Logged here are 14 crystals of three elements with their density and mean nearest-neighbour distance, computed at the r2SCAN+D4 level using VASP.

```
crystal      structure  density (g/cm³)  mean nearest-neighbour distance (Å)
NaHO            P2_1/m            2.176                                1.402
Zn2IN             P3m1            5.753                                2.137
Bi2SO2          I4/mmm            9.159                                2.479
GaIn3N4             Pm            6.780                                2.049
LiHO            P4/nmm            1.579                                1.287
MgZnSi    half-Heusler            3.564                                2.612
Cs3BiBr6         Fm-3m            3.817                                3.198
B2AsN            P-4m2            4.837                                1.778
Mg2SbSe2      P6_3/mmc            4.321                                2.648
AlIn3N4          P-43m            6.324                                2.002
CsCdSb          P4/nmm            5.565                                3.252
MgSiP2          Pna2_1            2.294                                2.305
BaBiO3            C2/m            7.923                                2.262
BiSbTe3           P2/m            6.922                                3.050
```

Density and mean nearest-neighbour distance do not appear to be connected in any clear way across these crystals.